**Zirconium-doped crystals that contain nitrogen: computed distance to the site's neighbours and density of states near the Fermi level**

The table lists 16 zirconium-doped crystals that contain nitrogen. For each, it gives the distance to the site's neighbours and density of states near the Fermi level. The values were calculated with PBEsol in VASP.

```
crystal,crystal structure,defect,mean distance to neighbours (Å),DOS within 0.4 eV of the Fermi level (states/eV per atom)
Hf2CN,R-3m,"Zr-doped, −0.5% biaxial strain in the (0001) plane, cell of 32 atoms",2.29,0.243
HfMoN2,P-6m2,"Zr-doped, cell of 36 atoms",2.28,0.542
HfTiCN,R3m,"Zr-doped, cell of 28 atoms",2.26,0.289
Hf2NbCN2,P3m1,"Zr-doped, cell of 24 atoms",2.26,0.293
NbN,WC type,"Zr-doped, cell of 36 atoms",2.26,0.186
YSc2N3,P-3m1,"Zr-doped, cell of 24 atoms",2.25,0.085
HfTi2CN2,P3m1,"Zr-doped, cell of 24 atoms",2.25,0.353
Ta4CN,P-3m1,"Zr-doped, cell of 24 atoms",2.25,0.331
HfTi3CN,Amm2,"Zr-doped, cell of 24 atoms",2.25,0.580
HfTi3C3N,R3m,"Zr-doped, cell of 32 atoms",2.24,0.200
TaWMoN3,P3m1,"Zr-doped, cell of 24 atoms",2.24,0.381
YSc5N6,P-3m1,"Zr-doped, cell of 36 atoms",2.23,0.067
ScN,rock salt,"Zr-doped, cell of 32 atoms",2.22,0.069
Ti5NbN6,P-3m1,"Zr-doped, cell of 48 atoms",2.21,0.409
HfTi3N4,R-3m,"Zr-doped, cell of 32 atoms",2.20,0.383
TaN,P-62m,"Zr-doped, cell of 36 atoms",2.10,0.091
```

- Knowing the distance to the site's neighbours did not help to predict the density of states near the Fermi level here. The two were not clearly related.
- The 3 crystals that contain tantalum had a mean distance to the site's neighbours of 2.20 Å. The others averaged 2.25 Å.
- The distance to the site's neighbours ranged from 2.10 Å for Zr-doped TaN to 2.29 Å for Zr-doped Hf2CN.